## Crystals of space group C2/m compared by densities of states near the Fermi level

We calculated the densities of states near the Fermi level of 12 crystals of space group C2/m with r2SCAN, using the unnamed code, and list them in the table. The mean atomic mass needs no calculation of the crystal, since it follows from the formula alone.

\begin{tabular}{lrr}
\hline
crystal & mean atomic mass (u) & DOS within 0.2 eV of the Fermi level (states/eV per atom) \\
\hline
HfW2Si6 & 79 & 0.201 \\
Ta2Nb4C3 & 86 & 0.264 \\
Cu3AuSn4 & 108 & 0.304 \\
Ta2Nb3C5 & 70 & 0.324 \\
Pt5Si3Ge2 & 120 & 0.342 \\
Zn2Al5 & 38 & 0.347 \\
WMo & 140 & 0.465 \\
Zr2Ta2ReW & 152 & 0.575 \\
Zr2Nb2ReW & 123 & 0.579 \\
Zr2Nb4C3 & 66 & 0.606 \\
TiAl5 & 30 & 0.622 \\
Zr2V2ReW & 109 & 0.768 \\
\hline
\end{tabular}

Of the crystals in the table, Zr2V2ReW has the highest density of states near the Fermi level, at 0.768 states/eV per atom, while HfW2Si6 has the lowest, at 0.201 states/eV per atom. The mean atomic mass does not follow the density of states near the Fermi level in any clear way here.